### Calculated change in volume per atom and distance to the site's neighbours of point defects in crystals that contain indium

The table below lists the change in volume per atom and distance to the site's neighbours of 10 point defects in crystals that contain indium, calculated with vdW-DF-cx in SIESTA.

```
crystal,crystal structure,defect,change in volume (%),mean distance to neighbours (Å)
In4Sb2AsP,R3m,"25% Si, −0.5% biaxial strain in the (0001) plane",-4.4,2.605
InSe,P-6m2,25% Re,-9.1,2.443
GaInS2,P-6m2,12.5% Cd,-1.2,2.580
La2In8Co,P4/mmm,6.25% Pb,0.7,3.346
In2SeS,R3m,"I-doped, cell of 28 atoms",3.7,3.009
Zn3AlInO6,R3m,4.17% Cl,3.0,2.357
InCuAgPt,Pmmm,25% Zn,0.2,2.837
Al3InSb4,P-43m,12.5% Ge,-2.4,2.551
In2SbP,Pmm2,12.5% Te,1.0,2.913
LiInO,P4/mmm,"N-doped, cell of 24 atoms",1.0,2.201
```

Here the change in volume per atom varies without clear regard to the distance to the site's neighbours. The distance to the site's neighbours ranges from 2.201 Å for N-doped LiInO to 3.346 Å for La2In8Co with 6.25% Pb.